Table of surface energy and mean nearest-neighbour distance for films that contain tin

For 12 films that contain tin, the table gives the surface energy and mean nearest-neighbour distance as calculated with MACE-MPA-0. The calculations were run in MACE 0.3.16.

| crystal | crystal structure | film | surface energy (J/m²) | mean nearest-neighbour distance (Å) |
|---|---|---|---|---|
| Sn3Te2Se(10-10) | P-3m1 | 7.6 Å | 0.2 | 2.9276 |
| CdSnTe3(11-20) | R3m | 6.6 Å | 0.2 | 2.8277 |
| Sn4PbSe5(100) | I4/mmm | 8.6 Å | 0.2 | 2.8169 |
| Sn3Se2S(10-10) | P-3m1 | 14.4 Å | 0.2 | 2.7665 |
| Sn4As3(10-11) | R-3m | 10.6 Å | 0.4 | 2.7542 |
| Zr2AuIrSn2(11-20) | R3m | 4.5 Å | 1.3 | 2.7104 |
| CoSn(10-10) | P6/mmm | 6.1 Å | 1.4 | 2.5315 |
| Ni2CuSn(001) | Cmcm | 4.3 Å | 1.1 | 2.5267 |
| Sr2TiSnO6(100) | I4/m | 11.3 Å | 1.0 | 2.0660 |
| SnO2(110) | rutile | 10.1 Å | 1.1 | 2.0499 |
| GeSnN2(010) | Ima2 | 7.8 Å | 0.7 | 1.9330 |
| GeSnO4(100) | Pmn2_1 | 7.7 Å | 1.6 | 1.9178 |

The mean nearest-neighbour distance ranges from 1.9178 Å for GeSnO4(100) to 2.9276 Å for Sn3Te2Se(10-10). Across most of the table, the crystals with a larger mean nearest-neighbour distance are the ones with a lower surface energy. One exception is Zr2AuIrSn2(11-20) compared with GeSnN2(010): its mean nearest-neighbour distance is larger, 2.7104 Å against 1.9330 Å, but its surface energy of 1.3 J/m² is higher than the 0.7 J/m² of GeSnN2(010). Although GeSnN2(010) and GeSnO4(100) are close in mean nearest-neighbour distance (1.9330 Å and 1.9178 Å), their surface energy is clearly not the same, at 0.7 J/m² for GeSnN2(010) and 1.6 J/m² for GeSnO4(100).